Here we report the maximum atomic spin moment and maximum gap near the Fermi level for 7 point defects in crystals that contain oxygen, all calculated with HSE06@PBE using GPAW 26.7.0. The crystal structures come from an earlier relaxation with PBE.

| crystal | crystal structure | defect | max. spin moment of an atom (μB) | max. gap near the Fermi level (eV) |
|---|---|---|---|---|
| GeO2 | P3_121 | Ge vacancy, cell of 26 atoms | 0.6 | 1.168 |
| SiO2 | P3_121 | Si vacancy, cell of 26 atoms | 0.6 | 3.976 |
| Zn2SiO4 | I-42d | Ag-doped, cell of 28 atoms | 0.4 | 2.275 |
| SnSiO4 | P2_1 | P-doped, cell of 24 atoms | 0.3 | 2.523 |
| AlInO3 | Imma | 8.33% N | 0.3 | 2.497 |
| HfO2 | P4_2/nmc | 25% N, +1% biaxial strain in the (001) plane | 0.3 | 1.659 |
| YTaO4 | P2/c | 12.5% N | 0.2 | 2.557 |

Knowing the maximum atomic spin moment of a crystal here tells little about its maximum gap near the Fermi level. The table's largest maximum gap near the Fermi level belongs to the Si vacancy in SiO2 (3.976 eV), its smallest to the Ge vacancy in GeO2 (1.168 eV).